Table of density of states near the Fermi level and surface energy for films with (100) faces that contain germanium

We use VASP to calculate, with PBEsol, the density of states near the Fermi level and surface energy of 8 films with (100) faces that contain germanium. The table collects the results.

```
crystal	crystal structure	film	DOS within 0.2 eV of the Fermi level (states/eV per atom)	surface energy (J/m²)
ZrTiSiGe(100)	P2_1/m	9.7 Å	0.86	2.12
PdIrGe(100)	P4/nmm	5.8 Å	0.83	1.67
TiVSi3Ge(100)	C2	6.2 Å	0.69	2.03
CoPdSiGe(100)	P2_1	4.7 Å	0.56	1.11
HfTiSi3Ge(100)	C2	6.5 Å	0.56	1.92
PtGe(100)	Pnma	8.6 Å	0.45	1.55
PtGe4(100)	P4/nbm	12.0 Å	0.45	0.98
Cu3Ge(100)	Pmmn	10.4 Å	0.35	1.16
```

ZrTiSiGe(100) has the highest density of states near the Fermi level in the table, 0.86 states/eV per atom, and Cu3Ge(100) has the lowest density of states near the Fermi level, 0.35 states/eV per atom. Crystals with a higher surface energy mostly have a higher density of states near the Fermi level as well. PtGe(100) and CoPdSiGe(100) break the tendency. The surface energy is higher for PtGe(100) (1.55 J/m², against 1.11 J/m²), while the density of states near the Fermi level is lower for PtGe(100) (0.45 states/eV per atom, against 0.56 states/eV per atom). If we take the 3 crystals that contain titanium, their density of states near the Fermi level averages 0.70 states/eV per atom. The rest average 0.53 states/eV per atom.